We calculate the maximum atomic spin moments of 11 crystals that contain strontium with PBEsol, running SIESTA, and collect the results in this table. A prior relaxation with PBE provides the crystal structures for these calculations. The formula alone fixes the mean atomic mass, so this column is not a calculated result. Some of these crystals exist only on paper, and the calculations do not show whether all of them can be made.

```
crystal,max. spin moment of an atom (μB),mean atomic mass (u)
Sr3Ru2SnO9 (Cmmm),1.326,48.5
Sr3Fe2CuO6 (P4/mmm),3.046,44.5
Sr2ZrRuO6 (I4/m),1.345,46.4
SrRu2PbO6 (Pmma),1.146,59.3
Sr2RuSnO6 (C2/m),1.330,49.1
Sr2MnFeO6 (Fm-3m),3.057,38.2
SrRuO3 (P4/mmm),1.011,47.3
BaSrTiRuO6 (F-43m),1.310,47.0
SrRu2PbO6 (Imm2),1.145,59.3
Sr2ZrRuO6 (C2/m),1.337,46.4
BaSrTiRuO6 (P4/nmm),0.417,47.0
```

The data show a tendency for the mean atomic mass to fall as the maximum atomic spin moment rises, so crystals with a larger maximum atomic spin moment mostly show a lower mean atomic mass. The tendency does not hold for Sr2RuSnO6 and BaSrTiRuO6 (P4/nmm). Although Sr2RuSnO6 has a larger maximum atomic spin moment (1.330 μB, against 0.417 μB for BaSrTiRuO6 (P4/nmm)), its mean atomic mass of 49.1 u is higher than the 47.0 u of BaSrTiRuO6 (P4/nmm). BaSrTiRuO6 (P4/nmm) shows the smallest maximum atomic spin moment (0.417 μB), while Sr2MnFeO6 shows the largest (3.057 μB).